This table covers 14 sheets that contain iodine. For each crystal it gives energy above the bulk and electron affinity. The values come from rev-vdW-DF2 calculations run in Quantum ESPRESSO.

```
crystal            form  energy above the bulk (J/m²)  electron affinity (eV)
PbI2           4 layers                          0.17                   4.063
TlAuI4         2 layers                          0.20                   5.701
SbI3           2 layers                          0.20                   4.196
GeI2           4 layers                          0.22                   4.014
La2GeI2        2 layers                          0.22                   4.628
CdI2           4 layers                          0.22                   4.194
SnPbI6     single layer                          0.23                   5.597
PbIF           2 layers                          0.25                   4.534
BiIO       single layer                          0.27                   4.964
GeSnPI         2 layers                          0.29                   4.386
TlI            2 layers                          0.31                   2.981
Ge2IN      single layer                          0.32                   4.425
Sn2SbS2I3  single layer                          0.32                   4.517
InI            2 layers                          0.35                   3.201
```

The energy above the bulk is highest for InI (0.35 J/m²) and lowest for PbI2 (0.17 J/m²). The energy above the bulk does not follow the electron affinity in any clear way here. Of the crystals in the table, 3 contain lead. Their mean energy above the bulk is 0.22 J/m². For the rest the mean is 0.27 J/m².